The 18 crystals that contain copper in this table are compared by transverse speeds of sound. The calculations used SevenNet-0 and were run in SevenNet. No calculation is involved in the mean atomic mass, which follows from the composition given by the formula.

| crystal | mean atomic mass (u) | transverse speed of sound (km/s) |
|---|---|---|
| AlCuO2 (R-3m) | 30.6 | 3.759 |
| Fe2Ni4CuPt (P2/m) | 75.6 | 2.582 |
| Zn4CuO5 (I-4m2) | 40.5 | 2.333 |
| NiCuRu (P3m1) | 74.4 | 2.187 |
| InCuW2O8 (P2) | 56.2 | 2.099 |
| CdCuW2O8 (P2) | 56.0 | 2.006 |
| NiCuIr2 (P-6m2) | 126.7 | 1.964 |
| Ti2AlCu (P3m1) | 46.6 | 1.904 |
| BaCuAgO2 (C2/c) | 68.1 | 1.903 |
| AlCuTe2 (Pmn2_1) | 86.4 | 1.749 |
| Cu2AgPt (C2/m) | 107.5 | 1.737 |
| HfTiCu3 (P2_1/m) | 83.4 | 1.678 |
| InCu4Au (F-43m) | 94.3 | 1.449 |
| InCu3O2 (Pmma) | 56.2 | 1.442 |
| MnCu4HgGe2Te8 (Amm2) | 104.7 | 1.375 |
| NiCuPdSb (Pmmm) | 87.6 | 1.359 |
| CuAuSn2 (P-3m1) | 124.5 | 1.224 |
| Cu5Au5Sn2 (P2_1) | 128.3 | 0.860 |

Sorted by mean atomic mass, the crystals fall roughly into the reverse order by transverse speed of sound. A higher mean atomic mass usually comes with a lower transverse speed of sound. The tendency does not hold for NiCuIr2 and InCu3O2. The mean atomic mass of NiCuIr2, 126.7 u, is higher than that of InCu3O2, 56.2 u, but its transverse speed of sound, 1.964 km/s, is higher than the 1.442 km/s of InCu3O2. Among the 3 crystals that contain gold, the transverse speed of sound averages 1.178 km/s, and among the others it averages 2.005 km/s.